## Crystals of three elements: density, formation energy and mean nearest-neighbour distance

Values of density, formation energy and mean nearest-neighbour distance for 8 crystals of three elements are given below. They were computed with MACE 0.3.16 using MACE-MPA-0. The mean atomic mass is not a calculated result. It follows from the chemical formula.

<table>
<tr><th>crystal</th><th>structure</th><th>density (g/cm³)</th><th>formation energy (eV/atom)</th><th>mean nearest-neighbour distance (Å)</th><th>mean atomic mass (u)</th></tr>
<tr><td>HfCrN</td><td>Cmmm</td><td>10.97</td><td>-0.866</td><td>2.02</td><td>81.5</td></tr>
<tr><td>Cu3Ag3Sn2</td><td>Pm</td><td>9.21</td><td>0.053</td><td>2.77</td><td>94.0</td></tr>
<tr><td>TiMoN2</td><td>R-3m</td><td>7.20</td><td>-0.983</td><td>2.13</td><td>43.0</td></tr>
<tr><td>TiRu3O8</td><td>P2/m</td><td>6.05</td><td>-1.612</td><td>1.97</td><td>39.9</td></tr>
<tr><td>Zn6CdO7</td><td>Imm2</td><td>5.64</td><td>-1.497</td><td>2.02</td><td>44.0</td></tr>
<tr><td>GaInAs2</td><td>Aem2</td><td>5.20</td><td>-0.284</td><td>2.54</td><td>83.6</td></tr>
<tr><td>Al4SbP3</td><td>Amm2</td><td>2.97</td><td>-0.457</td><td>2.41</td><td>40.3</td></tr>
<tr><td>Li2BrCl</td><td>P4/mmm</td><td>2.80</td><td>-1.774</td><td>2.67</td><td>32.3</td></tr>
</table>

Formation energy ranges from -1.774 eV/atom for Li2BrCl to 0.053 eV/atom for Cu3Ag3Sn2. Crystals with a higher mean atomic mass tend to have a higher formation energy. Zn6CdO7 departs from the tendency relative to Al4SbP3: mean atomic mass 44.0 u against 40.3 u, formation energy -1.497 eV/atom against -0.457 eV/atom. Its formation energy is thus lower although its mean atomic mass is higher. Similar mean atomic mass does not imply similar formation energy: TiRu3O8 has 39.9 u and -1.612 eV/atom, Al4SbP3 has 40.3 u and -0.457 eV/atom.